The following table gives the mean nearest-neighbour distance, band gap and effective electron mass of 7 crystals that contain oxygen, as calculated in VASP with PBEsol.

```
crystal,structure,mean nearest-neighbour distance (Å),band gap (eV),electron mass (mₑ)
Ba2NbBiO6,I4/m,2.17,2.19,0.56
Sr3ZnO4,Cmmm,2.36,1.89,0.29
GaInO3,I4/mcm,1.99,0.50,0.14
LiInO2,P4_12_12,1.97,1.72,0.33
KHf2BiO6,Amm2,2.13,3.52,1.07
SrCa3Ti2Pb2O12,P-4,2.07,1.70,0.41
TeO3,R-3c,1.94,1.31,0.48
```

The mean nearest-neighbour distance and the band gap mostly move in the same direction. A crystal with a larger mean nearest-neighbour distance usually also has a larger band gap. Comparing Sr3ZnO4 with KHf2BiO6 shows an exception. The mean nearest-neighbour distance of Sr3ZnO4 is larger (2.36 Å against 2.13 Å), while its band gap is smaller (1.89 eV against 3.52 eV). Of the crystals in the table, Sr3ZnO4 has the largest mean nearest-neighbour distance, at 2.36 Å, and TeO3 has the smallest, at 1.94 Å.